Calculated band gap and maximum atomic spin moment of crystals that contain selenium

I ran HSEsol calculations in VASP for 7 crystals that contain selenium, and the table below gives the band gap and maximum atomic spin moment that came out of them. I should add that the structures used here had already been relaxed with r2SCAN. Unlike the other columns, the mean atomic mass was not calculated but simply taken from the formula.

```
crystal              mean atomic mass (u)  band gap (eV)  max. spin moment of an atom (μB)
V3MoSe8 (C2/m)                      73.38           0.00                               1.9
CoCu2PbSe4 (I-42m)                  88.64           0.00                               2.4
Fe2TeSe6 (P4_2/mnm)                 79.24           0.00                               3.2
NaCrSe2 (R-3m)                      58.23           1.28                               3.2
Fe2Se3O9 (P6_3/m)                   35.19           2.87                               4.2
Mn2TeSe (P4/mmm)                    79.11           1.31                               4.5
Mn4Hg2SeS5 (P3m1)                   71.68           1.01                               4.5
```

The band gap and the maximum atomic spin moment broadly go together here, so that a larger band gap usually comes with a larger maximum atomic spin moment. Not every pair fits, though. Fe2Se3O9 has a band gap of 2.87 eV and Mn4Hg2SeS5 one of 1.01 eV, so Fe2Se3O9 is the one with the larger band gap, and still its maximum atomic spin moment of 4.2 μB is smaller than the 4.5 μB of Mn4Hg2SeS5.